### Table of density of states near the Fermi level and maximum atomic spin moment for point defects in crystals that contain niobium

The table below lists the density of states near the Fermi level and maximum atomic spin moment of 7 point defects in crystals that contain niobium, all calculated with r2SCAN+rVV10 in the unnamed code.

```
crystal,crystal structure,defect,DOS within 0.4 eV of the Fermi level (states/eV per atom),max. spin moment of an atom (μB)
NbFeS4,P-6m2,"H interstitial, cell of 25 atoms",0.442,3.0
NbC,rock salt,"Mn-doped, cell of 32 atoms",0.386,3.2
NbMoN2,P-6m2,"Mn-doped, cell of 36 atoms",0.361,3.9
HfNbS4,P-3m1,"V-doped, cell of 24 atoms",0.247,1.8
NbN,NiAs type,"Co-doped, cell of 48 atoms",0.210,2.2
NbWSe4,P-6m2,"Cr-doped, cell of 24 atoms",0.200,2.4
NbAlCo2,Heusler,"Ge-doped, cell of 32 atoms",0.198,1.2
```

The H interstitial in NbFeS4 has the highest density of states near the Fermi level in the table, at 0.442 states/eV per atom, and Ge-doped NbAlCo2 has the lowest density of states near the Fermi level, at 0.198 states/eV per atom. Broadly, where the maximum atomic spin moment is larger, the density of states near the Fermi level is higher too. The trend does not hold for Mn-doped NbMoN2 and the H interstitial in NbFeS4. Although the maximum atomic spin moment of Mn-doped NbMoN2 is larger (3.9 μB versus 3.0 μB), its density of states near the Fermi level (0.361 states/eV per atom) is lower than that of the H interstitial in NbFeS4 (0.442 states/eV per atom).